Calculated lattice parameter a and density for crystals of space group P3m1 that contain germanium

This table contains calculated values of the lattice parameter a and density for 12 crystals of space group P3m1 that contain germanium. The calculations were made with TPSS in VASP.

\begin{tabular}{lrr}
\hline
crystal & a (Å) & density (g/cm³) \\
\hline
Si3Ge & 3.864 & 3.16 \\
K2GeSnSb2 & 4.285 & 4.11 \\
Si3Ge5 & 3.971 & 4.17 \\
MgGeN2 & 3.216 & 4.31 \\
CaGaGeH & 4.127 & 4.36 \\
Si3GeSnC3 & 3.369 & 4.56 \\
SiGe3Sn2 & 4.234 & 4.96 \\
Ge5Sn & 4.172 & 5.18 \\
ZnGeN2 & 3.191 & 5.86 \\
TiMoGe & 3.103 & 7.30 \\
Ru2SiGe3 & 4.054 & 7.40 \\
Ni3PtSiGe & 3.975 & 10.48 \\
\hline
\end{tabular}

No clear relation between the density and the lattice parameter a is seen in this table. For MgGeN2 and CaGaGeH, the density is almost the same (4.31 g/cm³, 4.36 g/cm³), whereas the lattice parameter a is clearly different (3.216 Å, 4.127 Å). The lattice parameter a ranges from 3.103 Å for TiMoGe to 4.285 Å for K2GeSnSb2.